Results for films with (11-20) faces: work function, surface energy, density of states near the Fermi level and mean nearest-neighbour distance

Below are 6 films with (11-20) faces with their work function, surface energy, density of states near the Fermi level and mean nearest-neighbour distance. The values come from calculations with PW91, run in SIESTA.

```
crystal          crystal structure   film  work function (eV)  surface energy (J/m²)  DOS within 0.2 eV of the Fermi level (states/eV per atom)  mean nearest-neighbour distance (Å)
Zr2CN(11-20)                  R-3m  6.5 Å                2.78                  3.040                                                       0.52                               2.1694
IrRu(11-20)                   R-3m  4.1 Å                4.40                  3.033                                                       1.20                               2.5455
CoCu(11-20)                WC type  7.4 Å                4.09                  2.292                                                       1.06                               2.3862
Ti(11-20)                   P6/mmm  6.8 Å                3.75                  2.205                                                       1.96                               2.6674
Ti4PdSi(11-20)               P-6m2  6.7 Å                3.75                  1.968                                                       1.67                               2.5569
SiGe2Pb3(11-20)               P3m1  6.8 Å                4.07                  0.449                                                       0.40                               2.7312
```

Knowing the mean nearest-neighbour distance of a crystal here says little about its work function. The work function ranges from 2.78 eV for Zr2CN(11-20) to 4.40 eV for IrRu(11-20).